**Computed density of states near the Fermi level and work function, films with (110) faces that contain silver**

SIESTA 5.4.2 was used with PBEsol to calculate the density of states near the Fermi level and work function of the 11 films with (110) faces that contain silver tabulated below.

| crystal | crystal structure | film | DOS within 0.2 eV of the Fermi level (states/eV per atom) | work function (eV) |
|---|---|---|---|---|
| Cu7Ag2(110) | – | 11 Å, Ag at the surface | 0.274 | 4.02 |
| Ag8Au(110) | – | 12 Å, Ag at the surface | 0.301 | 4.24 |
| In3Ag5Au(110) | – | 12 Å, In at the surface | 0.360 | 3.82 |
| NaLi4Ag2Pb(110) | – | 9 Å, Na at the surface | 0.379 | 2.10 |
| Al5NiAg2(110) | Pmm2 | 11.6 Å | 0.381 | 4.16 |
| Li3Mn2Ag5(110) | – | 11 Å, Mn at the surface | 0.491 | 4.07 |
| MgScAg2(110) | – | 10 Å, Mg at the surface | 0.594 | 3.53 |
| ScZn2Ag3(110) | – | 7 Å, Zn at the surface | 0.636 | 3.98 |
| Li2ScAg2(110) | C2/m | 3.5 Å | 0.705 | 2.30 |
| Ti2CuAg(110) | P4mm | 8.9 Å | 0.869 | 4.05 |
| AgSe(110) | zinc blende | 12.4 Å | 1.026 | 5.96 |

At 5.96 eV, the work function of AgSe(110) is the largest in the table, whereas that of NaLi4Ag2Pb(110), at 2.10 eV, is the smallest. Sorting by density of states near the Fermi level does not bring the values of work function into any recognisable order.